# Table of band gaps for crystals that contain sodium

Please find below the band gaps of 10 crystals that contain sodium, which I calculated with PBE in SIESTA. Before these calculations, the structures were relaxed with r2SCAN. The mean atomic mass follows from the formula alone and was not calculated.

\begin{tabular}{lrr}
\hline
crystal & band gap (eV) & mean atomic mass (u) \\
\hline
NaLiSb2Se4 (Pmm2) & 0.25 & 73.7 \\
NaPb2BiO6 (P4mm) & 0.25 & 74.2 \\
NaBrO3 (P2\_13) & 4.48 & 30.2 \\
NaPt4Sb2 (R-3m) & 0.00 & 149.5 \\
NaCl (rock salt) & 5.31 & 29.2 \\
Na3InO2 (Pmmm) & 0.00 & 36.0 \\
Na3TaO8 (I-42m) & 2.72 & 31.5 \\
NaAlPt3 (P6/mmm) & 0.00 & 127.0 \\
NaPt3C (P6/mmm) & 0.00 & 124.0 \\
NaAg7O4 (R-3m) & 0.64 & 70.2 \\
\hline
\end{tabular}

The mean band gap is 0.00 eV for the 3 crystals that contain platinum, against 1.95 eV for the rest. The mean atomic mass and the band gap tend to move in opposite directions: crystals with a higher mean atomic mass mostly show a smaller band gap. For NaPb2BiO6 and Na3InO2 the tendency is reversed. The mean atomic mass is 74.2 u for NaPb2BiO6 and 36.0 u for Na3InO2, while the band gap is 0.25 eV and 0.00 eV, so that the band gap of NaPb2BiO6 is larger despite its higher mean atomic mass. I would add that PBE tends to give band gaps smaller than those measured.